Crystals of space group P4mm: volume per atom and density

Below you will find 7 crystals of space group P4mm. Their volume per atom and density were computed with SevenNet-l3i5 in SevenNet. The mean atomic mass column is not computed by the method. It is fixed by the formula of each crystal.

```
crystal       mean atomic mass (u)  volume per atom (Å³)  density (g/cm³)
ScAl2GaN4                       28                  9.63              4.8
NaInO2                          42                 14.55              4.8
K2TaNbO6                        45                 13.38              5.6
Mg2HfTiO6                       37                 13.53              4.6
AlFeCoNi                        50                 11.58              7.2
EuPd2AsP                        94                 18.71              8.4
Ti2Al5Ni2Rh5                    62                 13.62              7.5
```

EuPd2AsP comes out on top in density, at 8.4 g/cm³, while Mg2HfTiO6 sits at the bottom with 4.6 g/cm³. If you compare pairs of crystals, the one with the higher mean atomic mass mostly also has the higher density. Not every pair follows this. For Mg2HfTiO6 the mean atomic mass is 37 u and the density is 4.6 g/cm³. For ScAl2GaN4 they are 28 u and 4.8 g/cm³. So the higher mean atomic mass here comes with the lower density. The heavier atoms of Mg2HfTiO6 would by themselves make it denser than ScAl2GaN4. It is less dense all the same, because each atom takes up more room, 13.53 Å³ compared with 9.63 Å³.